# Crystals with the spinel structure: band gap and mean nearest-neighbour distance

Listed here are 9 crystals with the spinel structure with their band gap and mean nearest-neighbour distance, as calculated with PBE in GPAW. The mean atomic mass in the table is not a result of the calculations. It follows directly from the formula.

```
crystal   mean atomic mass (u)  band gap (eV)  mean nearest-neighbour distance (Å)
Y2MgSe4                   74.0           1.33                                2.691
Ga2CdSe4                  81.1           0.00                                2.640
ZnIn2S4                   60.5           1.14                                2.470
Cd2SnO4                   58.2           0.15                                2.094
MgRh2O4                   42.0           1.04                                2.042
HfFe2O4                   50.6           0.00                                2.027
ZrFe2O4                   38.1           0.00                                2.026
CdCo2O4                   42.0           0.67                                1.975
TiFe2O4                   31.9           0.00                                1.932
```

I see a general tendency for the mean nearest-neighbour distance to be larger in crystals whose mean atomic mass is higher. Compare Ga2CdSe4 and Y2MgSe4. Although the mean atomic mass of Ga2CdSe4 (81.1 u) is higher than that of Y2MgSe4 (74.0 u), the mean nearest-neighbour distance of Ga2CdSe4 (2.640 Å) is smaller than that of Y2MgSe4 (2.691 Å).